### Results for films that contain oxygen: mean nearest-neighbour distance, ionisation energy and electron affinity

The following table gives the mean nearest-neighbour distance, ionisation energy and electron affinity of 12 films that contain oxygen. Every value in it was calculated with r2SCAN+D3(BJ)-ATM in the unnamed code.

| crystal | crystal structure | film | mean nearest-neighbour distance (Å) | ionisation energy (eV) | electron affinity (eV) |
|---|---|---|---|---|---|
| SiGeO4(010) | P2_1/c | 8.7 Å | 1.76 | 8.869 | 5.015 |
| Y2O3(11-20) | P-3m1 | 5.5 Å | 2.18 | 3.963 | 1.328 |
| La2O3(0001) | P-3m1 | 18.6 Å | 2.43 | 5.702 | 1.353 |
| Li2O(311) | antifluorite | 9.7 Å | 1.85 | 4.285 | 1.252 |
| Cs2O(001) | Pnnm | 10.5 Å | 2.82 | 1.618 | 0.948 |
| BiVO4(100) | I4_1/amd | 11.0 Å | 1.80 | 7.636 | 4.882 |
| NbVO5(010) | Cm | 5.5 Å | 1.73 | 6.877 | 4.738 |
| K2O(110) | antifluorite | 4.5 Å | 2.56 | 2.263 | 1.055 |
| SiO2(001) | P4_2/mnm | 4.0 Å | 1.65 | 7.256 | 4.387 |
| GeO2(110) | rutile | 6.3 Å | 1.81 | 8.459 | 5.814 |
| TiO2(101) | I4_1/amd | 10.5 Å | 1.86 | 7.820 | 4.888 |
| GaCuO2(10-10) | P6_3/mmc | 7.9 Å | 1.87 | 4.968 | 4.037 |

The electron affinity ranges from 0.948 eV for Cs2O(001) up to 5.814 eV for GeO2(110). Broadly, I see electron affinity and ionisation energy rising and falling together here, in the sense that a larger electron affinity tends to come with a higher ionisation energy. Not every pair fits. For Y2O3(11-20) and Li2O(311) the electron affinity is 1.328 eV and 1.252 eV, the ionisation energy 3.963 eV and 4.285 eV, so Y2O3(11-20) has the lower ionisation energy in spite of its larger electron affinity.